Results for crystals of the CsCl type: density of states near the Fermi level, maximum atomic spin moment, degree of spin polarisation near the Fermi level and lattice parameter a

For this sheet I ran LDA calculations in VASP 6.6.1 on 6 crystals of the CsCl type. The table gives the resulting density of states near the Fermi level, maximum atomic spin moment, degree of spin polarisation near the Fermi level and lattice parameter a.

```
crystal  DOS within 0.2 eV of the Fermi level (states/eV per atom)  max. spin moment of an atom (μB)  degree of spin polarisation (%)  a (Å)
MnFe                                                           1.2                             1.510                            50.83  2.743
TiCu                                                           1.4                             0.441                             2.46  3.006
TmCd                                                           5.3                             1.227                            88.13  3.638
TmZn                                                           4.8                             1.224                            88.99  3.443
GdZn                                                           1.1                             6.881                             2.75  3.492
TmHg                                                           5.3                             1.221                            89.41  3.614
```

In most cases, the crystal with the higher degree of spin polarisation near the Fermi level also has the higher density of states near the Fermi level. The tendency does not hold for MnFe and TiCu: although the degree of spin polarisation near the Fermi level of MnFe (50.83 %) is higher than that of TiCu (2.46 %), the density of states near the Fermi level of MnFe (1.2 states/eV per atom) is lower than that of TiCu (1.4 states/eV per atom). The 3 crystals that contain thulium have a mean density of states near the Fermi level of 5.1 states/eV per atom. For the others the mean is 1.2 states/eV per atom.